## Crystals of two elements: Fermi velocity and density of states near the Fermi level

The rows hold 17 crystals of two elements. Their Fermi velocity and density of states near the Fermi level are calculated values, obtained with AM05+SOC in Elk. PBEsol was used for the relaxation that preceded these calculations. The mean atomic masses need no calculation. The formulas fix them.

| crystal | structure | mean atomic mass (u) | mean Fermi velocity (×10⁵ m/s) | DOS within 0.2 eV of the Fermi level (states/eV per atom) |
|---|---|---|---|---|
| MnNi | CsCl type | 56.82 | 2.98 | 0.8 |
| NiRu | P4/mmm | 79.88 | 3.64 | 1.4 |
| LaMg | CsCl type | 81.61 | 3.66 | 1.0 |
| TiPt | CsCl type | 121.47 | 3.78 | 1.4 |
| NiW | P4/mmm | 121.27 | 3.82 | 0.9 |
| FeNi | P4/mmm | 57.27 | 4.38 | 0.6 |
| ScRu | CsCl type | 73.01 | 5.11 | 0.9 |
| RuSi2 | fluorite | 52.41 | 5.70 | 0.7 |
| NiSi2 | fluorite | 38.29 | 6.50 | 0.3 |
| CoSi2 | fluorite | 38.37 | 7.60 | 0.3 |
| LuS | rock salt | 103.52 | 9.46 | 0.4 |
| Al2Au | antifluorite | 83.64 | 10.45 | 0.3 |
| Ga2Au | antifluorite | 112.14 | 10.66 | 0.3 |
| AuSb2 | fluorite | 146.83 | 10.74 | 0.3 |
| HfN | rock salt | 96.25 | 10.88 | 0.3 |
| In2Au | antifluorite | 142.20 | 10.88 | 0.4 |
| MgTl | CsCl type | 114.34 | 12.22 | 0.4 |

Crystals with a higher Fermi velocity tend to have a lower density of states near the Fermi level. Exceptions exist. Take In2Au: its Fermi velocity, 10.88 ×10⁵ m/s, is higher than that of NiSi2, 6.50 ×10⁵ m/s. Yet its density of states near the Fermi level, 0.4 states/eV per atom, is higher than that of NiSi2, 0.3 states/eV per atom. Replacing one element by the next in its group gives Al2Au 10.45 ×10⁵ m/s, Ga2Au 10.66 ×10⁵ m/s, In2Au 10.88 ×10⁵ m/s. The Fermi velocity increases each time. The mean Fermi velocity is 10.68 ×10⁵ m/s for the 4 crystals that contain gold, and 6.13 ×10⁵ m/s for the rest.